### A table of bulk modulus and mean nearest-neighbour distance for crystals of space group Cm

Using MACE with MACE-MPA-0, I calculated the bulk modulus and mean nearest-neighbour distance of 13 crystals of space group Cm, and these are the values.

| crystal | bulk modulus (GPa) | mean nearest-neighbour distance (Å) |
|---|---|---|
| AlGa2In9As12 | 54 | 2.6030 |
| La2SiGeO7 | 104 | 1.8246 |
| NbSn3Se2S6 | 34 | 2.5616 |
| Ni3Cu5 | 150 | 2.5114 |
| SnPbBiSbCl2O4 | 41 | 2.4312 |
| Sc3Al2GaN6 | 142 | 1.9674 |
| Si3Ge3Sn2 | 65 | 2.4543 |
| ZrTa3WC5 | 367 | 2.2114 |
| ZrHf5C3N3 | 267 | 2.2818 |
| ZrNb2CrN4 | 262 | 2.1616 |
| GeSnPb5C5 | 76 | 2.3022 |
| AlGaIn3Sb5 | 44 | 2.7386 |
| MgZnSe2 | 49 | 2.5223 |

- The highest bulk modulus I found is that of ZrTa3WC5 (367 GPa). The lowest bulk modulus is that of NbSn3Se2S6 (34 GPa).
- Broadly, the mean nearest-neighbour distance falls as the bulk modulus rises across the table, though not in every case.
- ZrHf5C3N3 and La2SiGeO7 go against this. ZrHf5C3N3 has the higher bulk modulus of the two (267 GPa against 104 GPa), but its mean nearest-neighbour distance of 2.2818 Å is larger than the 1.8246 Å of La2SiGeO7.
- AlGa2In9As12 likewise does not follow the tendency when compared with SnPbBiSbCl2O4. Its bulk modulus is higher (54 GPa versus 41 GPa), but its mean nearest-neighbour distance is larger (2.6030 Å versus 2.4312 Å).
- For the 3 crystals that contain zirconium, the bulk modulus averages 299 GPa, while the others average 76 GPa.